## Calculated band gap, electron affinity and ionisation energy of films with (110) faces

So far, 17 films with (110) faces have been calculated with r2SCAN in VASP 6.6.1, and their band gap, electron affinity and ionisation energy are listed in the table. As input, the calculations used structures previously relaxed with PBEsol.

```
crystal       crystal structure                    film  band gap (eV)  electron affinity (eV)  ionisation energy (eV)
AgGaS2(110)               I-42d                  12.0 Å            2.0                     4.1                   6.185
KF(110)               rock salt                   9.4 Å            5.5                     0.4                   5.946
AlN(110)            zinc blende                   4.6 Å            2.1                     3.3                   5.382
Al5B2N7(110)                  –  11 Å, B at the surface            1.7                     5.0                   6.713
SiGe(110)           zinc blende         7.9 Å, H-capped            1.5                     3.3                   4.738
ZrGeTe4(110)             Cmc2_1                   3.8 Å            1.3                     3.9                   5.232
CsKS(110)          half-Heusler                   5.5 Å            2.2                     0.9                   3.113
InSb(110)                     –  9 Å, Sb at the surface            1.0                     3.8                   4.738
SnO2(110)                rutile                  13.5 Å            1.2                     6.6                   7.840
CaH2(110)              fluorite                  22.8 Å            0.7                     2.1                   2.849
MgGeAs2(110)              I-42d                   6.3 Å            0.6                     4.7                   5.328
NaBr(110)             rock salt                   8.4 Å            4.5                     1.8                   6.331
NaLiCl2(110)             P4/mmm                  13.4 Å            6.2                     0.8                   7.034
CuI(110)            zinc blende                  18.9 Å            1.9                     2.9                   4.801
SnSeS(110)               I4_1md                   5.3 Å            1.1                     4.6                   5.697
Pb2TeS(110)              P4/mmm                   9.4 Å            0.4                     3.9                   4.321
CsTlICl(110)               P4mm                  13.7 Å            3.3                     1.7                   5.048
```

Where the band gap is larger, the electron affinity is usually smaller. For AgGaS2(110) and CaH2(110), things go the other way: AgGaS2(110) leads in band gap with 2.0 eV against 0.7 eV, but its electron affinity is larger, at 4.1 eV compared with 2.1 eV. Another exception concerns Al5B2N7(110) and InSb(110). With 1.7 eV against 1.0 eV, Al5B2N7(110) has the larger band gap of the two, but its electron affinity (5.0 eV) is larger than that of InSb(110) (3.8 eV). For band gap, the range runs from 0.4 eV for Pb2TeS(110) up to 6.2 eV for NaLiCl2(110).